**Band gaps of crystals of space group Fm-3m**

For 11 crystals of space group Fm-3m I calculated the band gaps with LDA, running the calculations in GPAW 26.7.0. The table lists the results. I took the crystal structures as relaxed with r2SCAN and did not relax them again. Note on the mean atomic mass: it is derived from the formula, not from the calculations. Calculations of this kind do not show whether all of these crystals can be made, and some of them exist only on paper.

| crystal | band gap (eV) | mean atomic mass (u) |
|---|---|---|
| Ba2AlOsS6 | 0.00 | 68 |
| Rb2SnBr6 | 1.07 | 85 |
| LaTaPb2O6 | 1.54 | 83 |
| NaTi2BiO6 | 1.45 | 42 |
| Rh7W | 0.00 | 113 |
| Rb2SnF6 | 5.46 | 45 |
| Rb2SnCl6 | 2.31 | 56 |
| Rb2SnI6 | 0.00 | 117 |
| Ba2InOsO6 | 0.00 | 68 |
| Tl2WCl6 | 0.00 | 89 |
| Na2TaNbO6 | 1.85 | 42 |

The mean atomic mass and the band gap tend to run against each other: where the mean atomic mass is higher, the band gap is mostly smaller. Against this tendency, the band gap of Rb2SnBr6 (1.07 eV) is larger than that of Ba2AlOsS6 (0.00 eV), although Rb2SnBr6 has a higher mean atomic mass (85 u against 68 u). Replacing one element by the next one down its group lowers the band gap each time: Rb2SnF6 5.46 eV, Rb2SnCl6 2.31 eV, Rb2SnBr6 1.07 eV, Rb2SnI6 0.00 eV.